Computed change in volume per atom and distance to the site's neighbours for tantalum-doped crystals

The following table presents calculated values of the change in volume per atom and distance to the site's neighbours for 10 tantalum-doped crystals. The calculations were performed in SevenNet with SevenNet-0+D3(BJ).

```json
[
  {"crystal": "Sr3Ti2O7", "crystal structure": "I4/mmm", "defect": "Ta-doped, cell of 24 atoms", "change in volume (%)": 2.22, "mean distance to neighbours (Å)": 1.99},
  {"crystal": "WMoSe2S2", "crystal structure": "Pm", "defect": "Ta-doped, cell of 24 atoms", "change in volume (%)": 0.72, "mean distance to neighbours (Å)": 2.50},
  {"crystal": "TiSiC2", "crystal structure": "P6_3mc", "defect": "Ta-doped, cell of 32 atoms", "change in volume (%)": 0.57, "mean distance to neighbours (Å)": 2.04},
  {"crystal": "WMoTe2SeS", "crystal structure": "Cm", "defect": "Ta-doped, cell of 24 atoms", "change in volume (%)": 0.30, "mean distance to neighbours (Å)": 2.66},
  {"crystal": "WMo3Se8", "crystal structure": "P-6m2", "defect": "Ta-doped, cell of 36 atoms", "change in volume (%)": 0.14, "mean distance to neighbours (Å)": 2.57},
  {"crystal": "LiNbCl6", "crystal structure": "R-3", "defect": "Ta-doped, cell of 32 atoms", "change in volume (%)": -0.03, "mean distance to neighbours (Å)": 2.36},
  {"crystal": "Hf2SiGeO8", "crystal structure": "I-4", "defect": "Ta-doped, cell of 24 atoms", "change in volume (%)": -0.24, "mean distance to neighbours (Å)": 2.17},
  {"crystal": "LiNbO3", "crystal structure": "R3c", "defect": "Ta-doped, cell of 40 atoms", "change in volume (%)": -0.26, "mean distance to neighbours (Å)": 2.01},
  {"crystal": "HfNb3O6", "crystal structure": "R-3", "defect": "Ta-doped, cell of 40 atoms", "change in volume (%)": -0.48, "mean distance to neighbours (Å)": 2.02},
  {"crystal": "InSe", "crystal structure": "P6_3/mmc", "defect": "Ta-doped, cell of 32 atoms", "change in volume (%)": -2.15, "mean distance to neighbours (Å)": 2.56}
]
```

Of the crystals in the table, Ta-doped WMoTe2SeS has the largest distance to the site's neighbours (2.66 Å) and Ta-doped Sr3Ti2O7 the smallest (1.99 Å). The distance to the site's neighbours does not appear to follow the change in volume per atom in any consistent way across this set of crystals.